### A table of density and elastic constant C11 for crystals that contain ruthenium

For 8 crystals that contain ruthenium I computed the density and elastic constant C11 with PET-OMat-S in UPET. The table gives the results.

```
crystal,structure,density (g/cm³),C11 (GPa)
ZnRuP2,R3m,5.0,108
TiCoRu3Si10,R3m,5.1,186
Ti2RuBiO6,R3,7.1,237
RuMo3Si4,P-6m2,7.2,270
Nb2Co3Ru3,P-4m2,10.2,302
Ta3Nb4Ru7,P4mm,11.9,327
RuMoN2,R-3m,9.5,450
Ru3GaC,Pm-3m,9.8,487
```

Most crystals with a higher elastic constant C11 also have a higher density. Compared with Nb2Co3Ru3, RuMoN2 has a higher elastic constant C11 (450 GPa against 302 GPa) and still a density that is lower (9.5 g/cm³ against 10.2 g/cm³). Ru3GaC and Ta3Nb4Ru7 are a further exception: Ru3GaC has the higher elastic constant C11 (487 GPa against 327 GPa), yet its density is lower than that of Ta3Nb4Ru7 (9.8 g/cm³ against 11.9 g/cm³).